**Table: density, Debye temperature and lattice parameter a for crystals of space group R3**

The table below lists the density, Debye temperature and lattice parameter a of 16 crystals of space group R3, which I calculated with rigid-ion Morse in LAMMPS 22 Jul 2025.

```
crystal        density (g/cm³)  elastic Debye temperature (K)  a (Å)
Mg2ZrSiO6                4.163                            640   5.14
TiCo2SnO6                5.724                            508   5.20
SrSc2TiO6                4.258                            591   5.43
Ti2ZnNiO6                5.054                            600   5.07
MgZnGe2O6                5.593                            621   4.95
ZrTiMn2O6                4.880                            541   5.32
CaZnSn2O6                5.942                            464   5.39
BaZrFe2O6                5.872                            494   5.47
MgTi2CoO6                4.314                            633   5.10
Zn4SiGeSn2O12            6.547                            608   5.05
Zn4SiGe3O12              6.256                            676   4.94
Sc3AlO6                  3.929                            769   5.18
Mg4SiGeSn2O12            5.100                            678   5.10
BaFe2SnO6                6.306                            474   5.43
MnCoSn2O6                6.348                            556   5.29
MgZnSiGeO6               5.009                            653   4.88
```

As a rough rule, the higher the Debye temperature, the smaller the lattice parameter a, with some exceptions. Not every pair fits. For Sc3AlO6 and MgZnGe2O6 the Debye temperature is 769 K and 621 K, the lattice parameter a 5.18 Å and 4.95 Å, so Sc3AlO6 has the larger lattice parameter a in spite of its higher Debye temperature. If we sort the table by Debye temperature, CaZnSn2O6 comes at one end with 464 K and Sc3AlO6 at the other with 769 K.